The formation energy and lattice parameter a shown below were computed for 12 crystals of space group P3m1 that contain oxygen using SCAN in VASP 6.6.1.

```
crystal   formation energy (eV/atom)  a (Å)
HfTiSO                        −2.006  3.102
ZrHfSO                        −2.066  3.192
HfSnSO                        −1.556  3.281
YAlO3                         −3.363  3.305
LaAlO3                        −3.086  3.503
LuYO3                         −3.876  3.607
LaScO3                        −3.703  3.686
La2YAlO6                      −3.408  3.706
LaLuO3                        −3.841  3.734
La2YScO6                      −3.761  3.746
La2LuYO6                      −3.803  3.774
LaYO3                         −3.839  3.792
```

At one end of the range stands LaYO3, with a lattice parameter a of 3.792 Å, and at the other HfTiSO, with 3.102 Å. A larger lattice parameter a generally goes along with a lower formation energy in this set. Among the departures from this tendency is La2YScO6. Its lattice parameter a of 3.746 Å exceeds the 3.607 Å of LuYO3, whereas its formation energy (−3.761 eV/atom) is higher than the −3.876 eV/atom found for LuYO3. With lattice parameters a of 3.281 Å and 3.305 Å, HfSnSO and YAlO3 are almost alike in this respect, but their formation energies, −1.556 eV/atom and −3.363 eV/atom, are clearly apart.